**Comparing change in volume per atom and distance to the site's neighbours in point defects in crystals that contain sulfur**

Each row is one of 8 point defects in crystals that contain sulfur, with its change in volume per atom and distance to the site's neighbours as calculated with r2SCAN+SOC in the unnamed code.

| crystal | crystal structure | defect | change in volume (%) | mean distance to neighbours (Å) |
|---|---|---|---|---|
| CuInS2 | I-42d | 25% Ga | −3.14 | 2.320 |
| ZnAlPS | R3m | B-doped, cell of 64 atoms | −1.32 | 2.034 |
| NaLuS2 | R-3m | Cd-doped, cell of 28 atoms | −0.31 | 2.847 |
| PtS | P4_2/mmc | Li-doped, cell of 32 atoms | 0.29 | 2.380 |
| ZnS | P6_3mc | W-doped, cell of 32 atoms | 0.57 | 2.336 |
| Ir3S8 | R-3 | Cl-doped, cell of 33 atoms | 0.93 | 2.503 |
| HgS | zinc blende | 6.25% Cl | 1.93 | 2.900 |
| PaSO | half-Heusler | As-doped, cell of 24 atoms | 2.28 | 2.747 |

Nothing in the table has a distance to the site's neighbours above that of HgS with 6.25% Cl, 2.900 Å, or below that of B-doped ZnAlPS, 2.034 Å. Broadly, crystals with a larger distance to the site's neighbours also have a larger change in volume per atom, though not every pair follows this.

Take Cd-doped NaLuS2 and W-doped ZnS, though. The distance to the site's neighbours of Cd-doped NaLuS2 is larger, 2.847 Å to 2.336 Å, but its change in volume per atom, at −0.31 %, is smaller than the 0.57 % of W-doped ZnS. A pair worth pointing out is CuInS2 with 25% Ga and W-doped ZnS, whose distance to the site's neighbours is nearly equal at 2.320 Å and 2.336 Å while their change in volume per atom clearly isn't, at −3.14 % and 0.57 %.